Crystals that contain nitrogen, calculated band gaps

For 7 crystals that contain nitrogen, the band gaps were calculated with HSE06 in VASP. The values are given below. Relaxation of the structures had been done with LDA in advance. Unlike the other columns, the mean atomic mass is fixed by the formula.

| crystal | structure | mean atomic mass (u) | band gap (eV) |
|---|---|---|---|
| ScInN2 | Pmmn | 46.9 | 3.0 |
| ScInN2 | Cm | 46.9 | 2.6 |
| YGa5N6 | P3m1 | 43.5 | 3.0 |
| HfSi2GeN4O2 | P1 | 39.5 | 5.2 |
| ScGaN2 | Cm | 35.7 | 3.3 |
| Si3Ge3N8 | Pm | 29.6 | 5.0 |
| Si5GeN8 | I-4 | 23.2 | 5.4 |

Si5GeN8 has the largest band gap (5.4 eV) and ScInN2 (Cm) the smallest band gap (2.6 eV). A tendency is seen for the band gap to be smaller in crystals whose mean atomic mass is higher. Against the tendency, the band gap of HfSi2GeN4O2 is larger than that of ScGaN2 (5.2 eV against 3.3 eV), although HfSi2GeN4O2 has the higher mean atomic mass (39.5 u against 35.7 u).